## Band gaps for a set of crystals that contain tin

We report the band gaps of 10 crystals that contain tin. The values were obtained from rSCAN calculations in GPAW. All structures were first relaxed with r2SCAN, a method other than the one used here. The column for mean atomic mass is derived from the formula, not from the calculations.

```
crystal             band gap (eV)  mean atomic mass (u)
Si2SnO6 (C222)               3.99                  30.1
Ca2TiSnO6 (P4/mmm)           3.38                  34.3
TiSnO3 (Amm2)                1.48                  42.9
SnO2 (fluorite)              0.79                  50.2
Ge4SnC (P3m1)                0.00                  70.2
Ag2SnPbO4 (P-6m2)            0.42                  75.7
Ni3CuSn2 (P6/mmm)            0.00                  79.5
CoAgSn2 (P-3m1)              0.00                 101.1
YAgSn (P6_3mc)               0.00                 105.2
CoAuSn2 (P-3m1)              0.00                 123.3
```

The 5 crystals that contain oxygen have a mean band gap of 2.01 eV, compared with 0.00 eV for the others. The band gap mostly decreases as the mean atomic mass increases, so a higher mean atomic mass usually means a smaller band gap. Ag2SnPbO4 and Ge4SnC run against this tendency. Ag2SnPbO4 has the higher mean atomic mass of the two (75.7 u against 70.2 u), yet its band gap is larger (0.42 eV against 0.00 eV).